We calculated the band gaps of 11 crystals of two elements with GLLB-SC, using GPAW 26.7.0. The results are shown in the table below. Before these calculations, the crystal structures had been relaxed with PBEsol. Unlike the other columns, the mean atomic mass needs no calculation of this kind. We can work it out from the formula alone.

```
crystal     structure  band gap (eV)  mean atomic mass (u)
OsSi            P2_13            0.7                   109
SiGe             Imm2            0.9                    50
ZrSe2          Pca2_1            1.2                    83
CdSe2            Pa-3            1.3                    90
Li3As        P6_3/mmc            1.7                    24
K3Bi            Fm-3m            1.9                    82
Be2C     antifluorite            2.0                    10
RbH         rock salt            6.7                    43
ScF3             R-3c           11.1                    25
CaF2             Pnma           13.4                    26
LiF          wurtzite           13.6                    13
```

The band gap spans a range from 0.7 eV for OsSi up to 13.6 eV for LiF. These are the smallest and largest values in the table. In this table, a larger band gap mostly comes with a lower mean atomic mass. We should read this as a tendency, since not every pair of crystals follows it. One exception is given by RbH and Li3As, with values of band gap of 6.7 eV and 1.7 eV and values of mean atomic mass of 43 u and 24 u. Here the crystal with the larger band gap, RbH, has the higher mean atomic mass. The 3 crystals that contain fluorine have a mean band gap of 12.7 eV, while the rest have a mean of 2.0 eV.